Calculations with SevenNet-0 in SevenNet were carried out for 9 point defects in crystals that contain calcium. The resulting change in volume per atom, distance to the site's neighbours and substitution energy are summarized in the table.

```
crystal,crystal structure,defect,change in volume (%),mean distance to neighbours (Å),substitution energy (eV)
CaHg,CsCl type,"Ga-doped, cell of 32 atoms",-0.5,3.23,0.198
Ca4SiGe,P4/mmm,"As-doped, cell of 24 atoms",-0.4,3.13,-1.488
Ca2Mg3Si,R-3m,"Ga-doped, cell of 24 atoms",0.8,2.99,-0.212
Ca3Zn2Cu2P4,P-3m1,"Sb-doped, cell of 33 atoms",2.8,2.52,1.057
CaBe2Ge2,P4/nmm,"Al-doped, cell of 30 atoms",2.1,2.50,-0.013
CaNiH3,cubic perovskite,"Mg-doped, cell of 40 atoms",-2.1,2.50,1.235
Ca3InO,Pm-3m,"Hf-doped, cell of 35 atoms",-1.4,2.10,1.075
CaCu2O3,Pmmn,"N-doped, cell of 48 atoms",-0.4,1.80,3.633
CaCdC2O6,R-3,"Ga-doped, cell of 40 atoms",3.4,1.77,2.129
```

When the crystals are compared by change in volume per atom, no consistent pattern in the distance to the site's neighbours emerges. Values of the change in volume per atom range from -2.1 % for Mg-doped CaNiH3 to 3.4 % for Ga-doped CaCdC2O6.

All defects considered are neutral. Their energies are given for atoms exchanged with the pure elements.